## Results for crystals that contain cadmium: density, minimum direct gap and volume per atom

The table below lists the density, minimum direct gap and volume per atom of 16 crystals that contain cadmium, which I calculated with PBE+D3 in Quantum ESPRESSO. I have included the mean atomic mass, but it was not calculated in the same sense as the other columns. It comes from the formula alone.

| crystal | density (g/cm³) | minimum direct gap (eV) | volume per atom (Å³) | mean atomic mass (u) |
|---|---|---|---|---|
| In2CdO4 (spinel) | 6.80 | 1.0 | 14.2 | 58.01 |
| CaCd2P2 (P-3m1) | 4.95 | 0.9 | 21.9 | 65.37 |
| Cd4SeS3 (P-43m) | 4.98 | 0.9 | 26.0 | 78.10 |
| Zn5CdSe6 (P3m1) | 5.37 | 0.9 | 23.5 | 76.09 |
| CaCd2As2 (P-3m1) | 5.79 | 0.3 | 23.8 | 82.95 |
| Zn5CdS6 (P3m1) | 4.30 | 1.7 | 20.3 | 52.64 |
| CdS (zinc blende) | 4.78 | 1.1 | 25.1 | 72.23 |
| ZnCd2Te3 (P3m1) | 5.69 | 0.7 | 32.7 | 112.17 |
| ZnCd2Se3 (P3m1) | 5.50 | 0.6 | 26.5 | 87.85 |
| ZnCd2S3 (P3m1) | 4.60 | 1.2 | 23.2 | 64.40 |
| Zn5CdTe6 (P3m1) | 5.65 | 0.9 | 29.5 | 100.41 |
| CdCO3 (R-3c) | 4.84 | 3.7 | 11.8 | 34.48 |
| Zn3CdTe4 (P-43m) | 5.67 | 1.0 | 30.0 | 102.37 |
| ZnCdTe2 (P-4m2) | 5.70 | 0.9 | 31.5 | 108.25 |
| Zn3CdS4 (P-43m) | 4.37 | 1.8 | 20.8 | 54.60 |
| Cd4HgTe5 (Imm2) | 6.11 | 0.3 | 35.0 | 128.82 |

Broadly, I see mean atomic mass and volume per atom rising and falling together here, in the sense that a higher mean atomic mass tends to come with a larger volume per atom. Not every pair fits. For In2CdO4 and Zn5CdS6 the mean atomic mass is 58.01 u and 52.64 u, the volume per atom 14.2 Å³ and 20.3 Å³, so In2CdO4 has the smaller volume per atom in spite of its higher mean atomic mass. Down the group, the volume per atom goes up without a break: Zn5CdS6 20.3 Å³, Zn5CdSe6 23.5 Å³, Zn5CdTe6 29.5 Å³. Among the 5 crystals that contain tellurium, the volume per atom averages 31.7 Å³. Among the others it averages 21.6 Å³.